# Overview of the calculated change in volume per atom and density of states near the Fermi level of point defects in crystals that contain palladium

Listed below are the change in volume per atom and density of states near the Fermi level of 7 point defects in crystals that contain palladium, as calculated with SCAN using VASP.

\begin{tabular}{lrrrr}
\hline
crystal & crystal structure & defect & change in volume (\%) & DOS within 0.4 eV of the Fermi level (states/eV per atom) \\
\hline
PdPtSi2 & Pmc2\_1 & 25\% Ge & 2.41 & 0.24 \\
PdGe & Pnma & 25\% Si & -2.01 & 0.27 \\
NiPdGe & P4/nmm & 25\% Fe & -1.06 & 0.36 \\
Fe5Co4Pd & P4/mmm & 12.5\% Ru & 2.10 & 0.58 \\
AuPd & R-3m & Hg-doped, cell of 32 atoms & 0.50 & 0.59 \\
FePd & R-3m & 25\% Mn & 3.38 & 0.79 \\
PdIr5 & P-3m1 & 25\% Pt & -0.01 & 0.87 \\
\hline
\end{tabular}

When the crystals are compared by density of states near the Fermi level, no consistent trend in the change in volume per atom is observed.